Notes on defect formation energy, maximum atomic spin moment and maximum shift of a host atom of silicon vacancies

Below are the defect formation energy, maximum atomic spin moment and maximum shift of a host atom for 9 silicon vacancies. All values are my own calculations, done with PBE in the unnamed plane-wave code.

```
crystal      crystal structure                                      defect  defect formation energy (eV)  max. spin moment of an atom (μB)  max. shift of a host atom (Å)
YTiSi                   P4/nmm                Si vacancy, cell of 23 atoms                           3.2                              0.35                           0.04
GdScSi2                   Amm2  Si vacancy (site 2 of 2), cell of 27 atoms                           2.3                              7.00                           0.24
Mg2SiSnN4                  I-4                Si vacancy, cell of 39 atoms                          11.3                              0.61                           0.44
ZrHfSi2O8                  I-4  Si vacancy (site 2 of 2), cell of 59 atoms                          13.6                              0.64                           0.20
Cs3La3Si2I4                 Cc  Si vacancy (site 1 of 2), cell of 23 atoms                           2.1                              0.21                           0.55
Hf2SiSnO8                I-4m2                Si vacancy, cell of 47 atoms                          13.6                              0.67                           0.47
LaMn2Si2                I4/mmm                Si vacancy, cell of 24 atoms                           3.2                              2.49                           0.25
YScSi2O7                    C2                Si vacancy, cell of 32 atoms                          15.0                              0.93                           0.82
Si3N4                    I-43d                Si vacancy, cell of 27 atoms                          10.1                              0.41                           0.16
```

I get the largest maximum atomic spin moment for the Si vacancy in GdScSi2, at 7.00 μB, and the smallest maximum atomic spin moment for the Si vacancy in Cs3La3Si2I4, at 0.21 μB. There is no clear tendency linking defect formation energy and maximum atomic spin moment among these entries.

Neutral defects only. The pure elements are the reservoir for the atoms exchanged.